This table gives calculated values of the work function and density of states near the Fermi level for 7 films that contain nitrogen. The calculations used optB88-vdW and were carried out in SIESTA. Structural relaxation preceded these calculations and was performed with r2SCAN.

```
crystal          crystal structure    film  work function (eV)  DOS within 0.2 eV of the Fermi level (states/eV per atom)
HfTi2CN2(10-10)              P-3m1   8.0 Å                3.80                                                      0.413
Zr3N2(0001)                   R-3c   5.2 Å                4.21                                                      1.058
TaMoN(101)                  P4/nmm   5.7 Å                4.30                                                      0.759
HfTiCrN3(010)                 Imm2   8.6 Å                3.10                                                      0.241
ZrN(001)                 rock salt  15.9 Å                2.28                                                      0.345
ZrTi4N5(001)                  Immm   7.6 Å                2.93                                                      0.566
Nb2Cr2CN(110)                 P4mm   8.6 Å                4.17                                                      0.616
```

Crystals with a higher density of states near the Fermi level generally have a larger work function as well, although the relation is not strict. Zr3N2(0001) and TaMoN(101) do not follow the tendency. The density of states near the Fermi level is 1.058 states/eV per atom for Zr3N2(0001) and 0.759 states/eV per atom for TaMoN(101), so higher for Zr3N2(0001), while the work function of Zr3N2(0001) (4.21 eV) is smaller than that of TaMoN(101) (4.30 eV). A comparison of averages gives a mean density of states near the Fermi level of 0.407 states/eV per atom for the 3 crystals that contain titanium, against 0.695 states/eV per atom for all other entries.